# Calculated volume per atom, transverse speed of sound, Poisson's ratio and Young's modulus of crystals with the half-Heusler structure

The table gives the volume per atom, transverse speed of sound, Poisson's ratio and Young's modulus of 7 crystals with the half-Heusler structure, all of which I computed at the PET-OMAD-S level using UPET.

```
crystal  volume per atom (Å³)  transverse speed of sound (km/s)  Poisson's ratio  Young's modulus (GPa)
ScNiBi                 19.518                               2.5            0.243                 143.30
TiNiSb                 16.864                               2.4            0.341                 120.64
MgNiBi                 19.673                               2.2            0.262                 102.68
MgCdGe                 21.659                               2.1            0.308                  62.58
LiMgSn                 21.472                               1.8            0.348                  32.32
MgPdBi                 22.025                               1.7            0.353                  66.37
LuHgSn                 25.971                               0.7            0.461                  15.11
```

- Crystals with a higher transverse speed of sound tend to have a smaller volume per atom.
- Compare ScNiBi and TiNiSb. The transverse speed of sound of ScNiBi is higher (2.5 km/s against 2.4 km/s), but its volume per atom is larger (19.518 Å³ against 16.864 Å³), contrary to the tendency.
- LuHgSn shows the largest volume per atom in the table, 25.971 Å³, while TiNiSb shows the smallest, 16.864 Å³.
- Averaged over the 3 crystals that contain nickel, the volume per atom is 18.685 Å³. The remaining crystals average 22.782 Å³.